## Crystals that contain silicon: calculated transverse speed of sound and minimum optical phonon frequency

This table holds the transverse speed of sound and minimum optical phonon frequency that I calculated for 16 crystals that contain silicon. The calculations were done with PET-OMat-S in UPET 0.3.1.

| crystal | structure | transverse speed of sound (km/s) | min. optical phonon at Γ (cm⁻¹) |
|---|---|---|---|
| ZrSi5N8 | R-3m | 6.53 | 102.61 |
| TiVSi4 | Amm2 | 4.43 | 174.51 |
| ZrTaNb2Si8 | C222 | 4.35 | 113.51 |
| SiSn3C4 | P-43m | 4.06 | 139.91 |
| VCoSi4 | R-3m | 3.84 | 108.24 |
| Si9Pb | I-4 | 3.82 | 101.68 |
| Mn2MoSi | Heusler | 3.60 | 168.63 |
| Hf2TiSi6 | C222 | 3.46 | 87.47 |
| HfVCo4Si4 | Cmmm | 3.38 | 87.31 |
| CoNi3Si2Ge2 | Pm | 3.03 | 124.47 |
| ThNi2Si2 | I4/mmm | 2.93 | 101.79 |
| Co3PtSi2Ge2 | Pm | 2.87 | 91.60 |
| Li18Si3Sn5 | P3m1 | 2.70 | 27.79 |
| TiTaSiGe | Pmm2 | 2.48 | 71.84 |
| NdFeAgSi3 | P-6m2 | 2.17 | 49.66 |
| BaSrCd4Si4 | Cm | 1.89 | 53.37 |

I find the highest transverse speed of sound for ZrSi5N8 (6.53 km/s) and the lowest for BaSrCd4Si4 (1.89 km/s). The minimum optical phonon frequency and the transverse speed of sound tend to rise together: a higher minimum optical phonon frequency usually comes with a higher transverse speed of sound. This does not hold for Mn2MoSi and ZrSi5N8. Although Mn2MoSi has the higher minimum optical phonon frequency (168.63 cm⁻¹ against 102.61 cm⁻¹), its transverse speed of sound of 3.60 km/s is lower than that of ZrSi5N8, 6.53 km/s. ZrSi5N8 and ThNi2Si2 have nearly the same minimum optical phonon frequency (102.61 cm⁻¹ and 101.79 cm⁻¹), but clearly different transverse speeds of sound: 6.53 km/s and 2.93 km/s.